We calculated density, band gap and mean nearest-neighbour distance for 9 crystals of 5 elements with PBE. SIESTA was used for all runs. The results are listed below.

| crystal | density (g/cm³) | band gap (eV) | mean nearest-neighbour distance (Å) |
|---|---|---|---|
| ZrHfCo4Si3Ge (Amm2) | 7.930 | 0.0 | 2.377 |
| Hf4ZnAlGa5Ag (P-1) | 10.076 | 0.0 | 2.766 |
| Ti2TaNbAl8Ni4 (Fmm2) | 5.805 | 0.0 | 2.573 |
| Mg3CdSi2Ge2N8 (P1) | 4.312 | 2.3 | 1.888 |
| HfTiNbVO8 (Cm) | 5.406 | 0.0 | 1.982 |
| LaYRe4Si2C2 (Amm2) | 10.788 | 0.0 | 2.231 |
| SrLi2TaNbO7 (Cmcm) | 5.537 | 1.7 | 2.048 |
| CaLiSiHO4 (P2_1) | 2.630 | 4.9 | 1.597 |
| Zn2AlGa2InO8 (C2/m) | 5.693 | 2.0 | 1.996 |

Where the mean nearest-neighbour distance is larger, the density is mostly higher too. Compare Ti2TaNbAl8Ni4 with LaYRe4Si2C2. The mean nearest-neighbour distance is 2.573 Å for Ti2TaNbAl8Ni4 and 2.231 Å for LaYRe4Si2C2. The density is 5.805 g/cm³ for Ti2TaNbAl8Ni4 and 10.788 g/cm³ for LaYRe4Si2C2, so Ti2TaNbAl8Ni4 has the lower density despite its larger mean nearest-neighbour distance. The highest density is found for LaYRe4Si2C2, with 10.788 g/cm³. The lowest is found for CaLiSiHO4, with 2.630 g/cm³.

Band gaps calculated with PBE are usually smaller than measured ones. Calculations of this kind do not show whether all of these crystals can be made. Some exist only on paper.